Table of lattice parameter c and density of states near the Fermi level for crystals of the CdI2 type

Below are the lattice parameter c and density of states near the Fermi level of 11 crystals of the CdI2 type, all calculated with rVV10 using the unnamed code.

| crystal | c (Å) | DOS within 0.2 eV of the Fermi level (states/eV per atom) |
|---|---|---|
| GeSe2 | 5.9135 | 0.36 |
| WTe2 | 7.1939 | 0.38 |
| PdSe2 | 4.9661 | 0.45 |
| VSe2 | 6.1788 | 0.54 |
| TaS2 | 5.9509 | 0.55 |
| TaSe2 | 6.3319 | 0.56 |
| VS2 | 5.8173 | 0.57 |
| CrS2 | 5.3883 | 0.67 |
| Se2C | 6.1178 | 0.69 |
| TaO2 | 4.6700 | 0.75 |
| FeBr2 | 6.1759 | 0.99 |

At the top of the density of states near the Fermi level range is FeBr2 with 0.99 states/eV per atom, and at the bottom is GeSe2 with 0.36 states/eV per atom. The lattice parameter c does not follow the density of states near the Fermi level in any clear way here. Along TaO2 0.75 states/eV per atom, TaS2 0.55 states/eV per atom, TaSe2 0.56 states/eV per atom, where one element moves down its group, the density of states near the Fermi level follows no steady trend.